Below, the distance to the site's neighbours and change in volume per atom are listed for 13 point defects in crystals that contain calcium. These values were obtained from calculations with PET-OMat-S in UPET.

```
crystal,crystal structure,defect,mean distance to neighbours (Å),change in volume (%)
CaF2,fluorite,25% Ba,2.6047,11.7
Ca2N,R-3m,14.3% C,2.4825,5.5
CaV2O6,C2/m,16.7% Mo,1.8811,2.7
CaCd2P2,P-3m1,"K-doped, cell of 30 atoms",3.1305,1.6
Sr2CaO3,P-3m1,"16.7% N, −2.4% biaxial strain in the (0001) plane",2.5676,1.5
Ca2SiCO6,R32,12.5% Na,2.4940,0.9
Ca2TeSe,P4/mmm,"As-doped, cell of 32 atoms",3.0493,0.5
CaWO4,I4_1/a,12.5% Bi,2.4685,0.4
CaCu2O3,Pmmn,4.17% H,1.6340,-0.5
Ca3SiO5,R3m,"Cu-doped, cell of 27 atoms",2.3184,-1.6
Ca3GeS,Pnma,12.5% N,2.4837,-2.2
Ca2PI,R-3m,14.3% Se,3.1756,-2.4
CaIn2,P6_3/mmc,25% Ag,3.2133,-4.4
```

No clear relation between the change in volume per atom and the distance to the site's neighbours can be seen in this table.